This table gives the volume per atom and density of 15 crystals that contain carbon. The values are results of calculations with PBE in the unnamed code. One column differs in kind. The mean atomic mass follows from the formula and is not a calculated result.

```
crystal,structure,volume per atom (Å³),density (g/cm³),mean atomic mass (u)
WB4C,F-43m,7.7,8.6,40
Cr2C,P4/nmm,9.2,7.0,39
AlC,I4/mmm,9.7,3.3,19
SiC,P3m1,10.5,3.2,20
ZnIr3C4,Pm-3m,10.5,13.6,86
SrC4,Pmmm,11.0,4.1,27
GaC2,P4/nmm,11.1,4.7,31
HfMoC2,R-3m,11.3,10.9,75
W3C2,P-3m1,11.8,16.3,115
Zr3TiC4,Pmmm,12.4,6.2,46
PtC,zinc blende,13.1,13.1,104
LuC,Amm2,15.4,10.1,93
TaC2,P4/mmm,16.4,6.9,68
BiC,CsCl type,17.3,10.6,110
Bi4C,P4/mmm,28.2,10.0,170
```

Among these crystals, the volume per atom of Bi4C is largest, namely 28.2 Å³. That of WB4C is smallest, namely 7.7 Å³. The mean atomic mass and the volume per atom tend to rise together. Where the mean atomic mass is higher, the volume per atom is mostly larger too. Compare W3C2 and TaC2. The mean atomic mass of W3C2 is higher, at 115 u against 68 u. Yet its volume per atom is smaller: 11.8 Å³ against 16.4 Å³.